For each of 14 crystals that contain strontium, the table shows the formation energy and volume per atom. These are calculated values (PBE+U, VASP).

```
crystal      structure  formation energy (eV/atom)  volume per atom (Å³)
SrNi2B2O7           C2                       −2.12                  14.9
Sr3NiRhO6         R-3c                       −2.32                  13.7
Sr4NiIrO8         Cmmm                       −2.39                  14.2
Sr4TiCr6O16      I-43m                       −2.41                  18.9
Sr3FeSbO6         R-3c                       −2.44                  15.2
Sr3CoGe5O14       P321                       −2.46                  13.8
Sr4CrCuO6         Cmcm                       −2.51                  15.6
Sr2VCoO6            Cm                       −2.54                  12.0
Sr2CaMn2O7        Cmcm                       −2.61                  12.2
Sr4V2NiO10      I4/mmm                       −2.70                  12.7
Sr4ZrCr3O12       Cmmm                       −2.84                  12.4
Ba2Sr2V2O9      P6_3/m                       −2.94                  16.2
SrFe2F7             C2                       −3.09                  13.6
Sr2Ti2MnO7     P-42_1m                       −3.25                  16.4
```

The volume per atom is largest for Sr4TiCr6O16 (18.9 Å³) and smallest for Sr2VCoO6 (12.0 Å³). There is no obvious link between the volume per atom and the formation energy here. Sr3CoGe5O14 and SrFe2F7 are almost level in volume per atom, at 13.8 Å³ and 13.6 Å³. In formation energy they are well apart, at −2.46 eV/atom and −3.09 eV/atom.